**A table of crystals that contain gallium with estimated Vickers hardness, Poisson's ratio, elastic constant C44 and density**

We ran PBE in VASP on 13 crystals that contain gallium. What came out is the estimated Vickers hardness, Poisson's ratio, elastic constant C44 and density you see in the table.

| crystal | estimated Vickers hardness (GPa) | Poisson's ratio | C44 (GPa) | density (g/cm³) |
|---|---|---|---|---|
| Al5GaN6 (R3) | 17.84 | 0.243 | 106.61 | 3.69 |
| GaInN2 (P-4m2) | 10.83 | 0.284 | 100.94 | 6.39 |
| Ga3AsP2 (I-4m2) | 7.17 | 0.227 | 59.45 | 4.40 |
| GaAlAs2 (P-4m2) | 6.08 | 0.241 | 50.75 | 4.32 |
| Ga2InSbP2 (P3m1) | 5.00 | 0.255 | 29.25 | 4.72 |
| AlGaSbAs (P3m1) | 5.00 | 0.247 | 26.75 | 4.54 |
| Al3GaIn2As6 (P3m1) | 4.97 | 0.264 | 26.93 | 4.50 |
| AlGaIn2As4 (P-4m2) | 4.64 | 0.263 | 39.70 | 4.91 |
| Ga2InBSb4 (P3m1) | 3.91 | 0.265 | 23.54 | 5.49 |
| GaIn2Sb2As (P3m1) | 3.50 | 0.269 | 21.12 | 5.33 |
| AlGaIn2Sb4 (P-4m2) | 3.44 | 0.266 | 29.23 | 5.08 |
| GaIn2Sb3 (I-4m2) | 3.16 | 0.272 | 26.59 | 5.36 |
| Ga5SbAs2P2 (R3m) | 2.40 | 0.380 | 34.22 | 4.77 |

Put the Poisson's ratio next to the density. Mostly, when one goes up, so does the other. The trend isn't perfect. Compare Ga5SbAs2P2 with Ga2InBSb4. Poisson's ratio: 0.380 and 0.265. Density: 4.77 g/cm³ and 5.49 g/cm³. So Ga5SbAs2P2 has the higher Poisson's ratio, but its density is lower.

Keep in mind that PBE tends to overestimate volumes a little. The densities are then a little too low.